Computed density and volume per atom for crystals of space group Pmn2_1 that contain silicon

Using SCAN in VASP 6.6.1, we calculated the density and volume per atom of 8 crystals of space group Pmn2_1 that contain silicon, and the results are listed below. The column for mean atomic mass is taken from the formula of each crystal, not from the calculations.

```
crystal     density (g/cm³)  volume per atom (Å³)  mean atomic mass (u)
TiSiO4                 4.27                   9.1                 23.32
ZrSiO4                 4.95                  10.2                 30.55
SnSiO4                 5.93                   9.8                 35.13
NbSiSnC                6.63                  15.8                 62.93
HfTiSiC                7.79                  14.2                 66.61
Ti2NiPtSi2             8.22                  13.7                 67.61
TiPtSiGe               9.17                  15.6                 85.92
SiSnPbC                7.44                  20.4                 91.50
```

On the whole, volume per atom and mean atomic mass go together here: where the volume per atom is larger, the mean atomic mass is usually higher too. Counterexample: NbSiSnC, volume per atom 15.8 Å³, mean atomic mass 62.93 u, against Ti2NiPtSi2, volume per atom 13.7 Å³, mean atomic mass 67.61 u. The volume per atom is larger for NbSiSnC, the mean atomic mass lower. Splitting the table, the 3 entries that contain oxygen come out at a mean volume per atom of 9.7 Å³, compared with 15.9 Å³ for the remainder. The table spans volume per atom values from 9.1 Å³ for TiSiO4 up to 20.4 Å³ for SiSnPbC.